None of the numbers in this table were measured. They are the degree of spin polarisation near the Fermi level, maximum atomic spin moment and Fermi velocity of 8 crystals of two elements, computed with PW91 in GPAW. These calculations start from structures that had already been relaxed, using PBEsol rather than the method applied here.

```
crystal,structure,degree of spin polarisation (%),max. spin moment of an atom (μB),mean Fermi velocity (×10⁵ m/s)
Co2W,I4/mmm,42,0.3,1.83
MnW,CsCl type,49,0.5,2.94
FePd3,C2/m,61,3.1,3.34
Ni3Pt,Cu3Au type,61,0.7,2.60
CoCu,CsCl type,68,1.4,3.30
CoAg,WC type,70,1.7,3.29
FePt,CsCl type,80,2.9,3.27
CoPd,CsCl type,88,1.9,2.47
```

As a rule of thumb, the maximum atomic spin moment follows the degree of spin polarisation near the Fermi level here. A crystal whose degree of spin polarisation near the Fermi level is higher mostly has a maximum atomic spin moment that is larger. Compare CoAg and FePd3: the degree of spin polarisation near the Fermi level is higher for CoAg (70 %, against 61 %), while the maximum atomic spin moment is smaller (1.7 μB, against 3.1 μB). Of all the crystals in the table, CoPd has the highest degree of spin polarisation near the Fermi level, at 88 %, and Co2W has the lowest, at 42 %.